I calculated the maximum atomic spin moment and gap between filled and empty levels of 6 point defects in crystals that contain nickel with HSE06, using the unnamed code, and put the results in the table below. Before these calculations, the geometries had already been relaxed with PBEsol.

| crystal | crystal structure | defect | max. spin moment of an atom (μB) | gap between filled and empty levels (eV) |
|---|---|---|---|---|
| TiNiBi2S6 | R3 | Hg-doped, cell of 40 atoms | 1.50 | 0.00 |
| NiCN2 | Cmcm | As-doped, cell of 32 atoms | 1.63 | 1.76 |
| CsNiCl3 | P6_3/mmc | 25% Cu | 1.66 | 2.50 |
| TiNiO3 | R-3 | Cr-doped, cell of 40 atoms | 2.40 | 0.30 |
| MnNiF4 | Cmmm | Mn-on-Ni antisite, cell of 24 atoms | 4.19 | 4.28 |
| NiO | R-3m | Mn-doped, cell of 28 atoms | 4.29 | 3.36 |

The gap between filled and empty levels ranges from 0.00 eV for Hg-doped TiNiBi2S6 up to 4.28 eV for the Mn-on-Ni antisite in MnNiF4. Crystals with a larger gap between filled and empty levels mostly have a larger maximum atomic spin moment as well, though not in every case. One case that doesn't fit is As-doped NiCN2 compared with Cr-doped TiNiO3. The gap between filled and empty levels of As-doped NiCN2 is 1.76 eV and that of Cr-doped TiNiO3 is 0.30 eV, but the maximum atomic spin moment of As-doped NiCN2 (1.63 μB) is smaller than the 2.40 μB of Cr-doped TiNiO3.